Computed values for crystals of space group I-4m2 that contain oxygen: lattice parameter c and elastic constant C12

Calculations with r2SCAN in VASP 6.6.1 give the lattice parameter c and elastic constant C12 of the 9 crystals of space group I-4m2 that contain oxygen listed in the table below.

| crystal | c (Å) | C12 (GPa) |
|---|---|---|
| LaNbSi2O8 | 6.00 | 51.2 |
| Ti2SiGeO8 | 6.08 | 129.1 |
| Hf2SiGeO8 | 6.11 | 84.1 |
| ZrHfSiGeO8 | 6.12 | 79.2 |
| LaNbSiGeO8 | 6.12 | 56.7 |
| ZrSiGeSnO8 | 6.14 | 66.2 |
| Zr2SiGeO8 | 6.14 | 76.8 |
| SiGeSn2O8 | 6.22 | 81.7 |
| LaNbGe2O8 | 6.25 | 60.7 |

One looks in vain here for a clear link between the elastic constant C12 and the lattice parameter c. Along the series Ti2SiGeO8 129.1 GPa, Zr2SiGeO8 76.8 GPa, Hf2SiGeO8 84.1 GPa, in which a single element moves down its group, the elastic constant C12 does not change monotonically. The highest elastic constant C12 in the table belongs to Ti2SiGeO8 (129.1 GPa), the lowest to LaNbSi2O8 (51.2 GPa). Calculations of this kind do not show whether all of these crystals can be made, and some of them exist only on paper.